Here we collect 17 mercury-doped crystals and list their change in volume per atom, distance to the site's neighbours and substitution energy. All values were calculated with PET-OMat-S+D3(BJ), using UPET.

```json
[
  {"crystal": "Sc3AlN4", "crystal structure": "R-3m", "defect": "Hg-doped, cell of 32 atoms", "change in volume (%)": 3.6, "mean distance to neighbours (Å)": 2.30, "substitution energy (eV)": 6.915},
  {"crystal": "ScAlIn2N4", "crystal structure": "P-42m", "defect": "Hg-doped, cell of 32 atoms", "change in volume (%)": 3.3, "mean distance to neighbours (Å)": 2.34, "substitution energy (eV)": 5.498},
  {"crystal": "YScInN3", "crystal structure": "P3m1", "defect": "Hg-doped, cell of 24 atoms", "change in volume (%)": 1.1, "mean distance to neighbours (Å)": 2.45, "substitution energy (eV)": 3.011},
  {"crystal": "Al2GaInP4", "crystal structure": "Pm", "defect": "Hg-doped, cell of 32 atoms", "change in volume (%)": -0.1, "mean distance to neighbours (Å)": 2.50, "substitution energy (eV)": 1.283},
  {"crystal": "AlGaCu2S4", "crystal structure": "I-4", "defect": "Hg-doped, cell of 32 atoms", "change in volume (%)": 1.9, "mean distance to neighbours (Å)": 2.50, "substitution energy (eV)": 2.655},
  {"crystal": "GaAlP2", "crystal structure": "P-4m2", "defect": "Hg-doped, cell of 32 atoms", "change in volume (%)": 1.4, "mean distance to neighbours (Å)": 2.51, "substitution energy (eV)": 1.744},
  {"crystal": "GaIn2AsP2", "crystal structure": "Cm", "defect": "Hg-doped, cell of 36 atoms", "change in volume (%)": -0.2, "mean distance to neighbours (Å)": 2.56, "substitution energy (eV)": 1.058},
  {"crystal": "Ga3InSe3S", "crystal structure": "P3m1", "defect": "Hg-doped, cell of 32 atoms", "change in volume (%)": -0.7, "mean distance to neighbours (Å)": 2.59, "substitution energy (eV)": 1.148},
  {"crystal": "Al2SeS", "crystal structure": "P-6m2", "defect": "Hg-doped, cell of 32 atoms", "change in volume (%)": 0.7, "mean distance to neighbours (Å)": 2.60, "substitution energy (eV)": 1.400},
  {"crystal": "AlGa2InAs4", "crystal structure": "R3m", "defect": "Hg-doped, cell of 48 atoms", "change in volume (%)": 0.8, "mean distance to neighbours (Å)": 2.62, "substitution energy (eV)": 1.265},
  {"crystal": "Li2AlInSe4", "crystal structure": "I-4", "defect": "Hg-doped, cell of 32 atoms", "change in volume (%)": 1.9, "mean distance to neighbours (Å)": 2.65, "substitution energy (eV)": 2.723},
  {"crystal": "AlGaIn2SbAs3", "crystal structure": "Pm", "defect": "Hg-doped, cell of 32 atoms", "change in volume (%)": 1.1, "mean distance to neighbours (Å)": 2.66, "substitution energy (eV)": 1.049},
  {"crystal": "Zn2Sn2SbAs3", "crystal structure": "C2", "defect": "Hg-doped, cell of 32 atoms", "change in volume (%)": 1.5, "mean distance to neighbours (Å)": 2.66, "substitution energy (eV)": 0.685},
  {"crystal": "InSe", "crystal structure": "P6_3/mmc", "defect": "Hg-doped, cell of 32 atoms", "change in volume (%)": -0.3, "mean distance to neighbours (Å)": 2.73, "substitution energy (eV)": 0.906},
  {"crystal": "AlSb", "crystal structure": "Pa-3", "defect": "Hg-doped, cell of 32 atoms", "change in volume (%)": 0.6, "mean distance to neighbours (Å)": 2.81, "substitution energy (eV)": 0.346},
  {"crystal": "NaBr", "crystal structure": "rock salt", "defect": "Hg-doped, cell of 32 atoms", "change in volume (%)": 2.5, "mean distance to neighbours (Å)": 3.10, "substitution energy (eV)": 3.424},
  {"crystal": "RbAu", "crystal structure": "CsCl type", "defect": "Hg-doped, cell of 32 atoms", "change in volume (%)": 1.0, "mean distance to neighbours (Å)": 3.66, "substitution energy (eV)": -0.121}
]
```

In most cases, going to a crystal with a larger change in volume per atom also brings a higher substitution energy. A counterexample is Hg-doped Zn2Sn2SbAs3, which has a larger change in volume per atom than Hg-doped Al2GaInP4 (1.5 % against −0.1 %) and still a substitution energy that is lower (0.685 eV against 1.283 eV). If we split the table, the 3 crystals that contain nitrogen average 2.7 % in change in volume per atom, and the rest average 0.9 %. If we sort the table by change in volume per atom, Hg-doped Sc3AlN4 comes out on top with 3.6 % and Hg-doped Ga3InSe3S at the bottom with −0.7 %. All defects here are neutral. Their energies refer to atoms exchanged with the pure elements.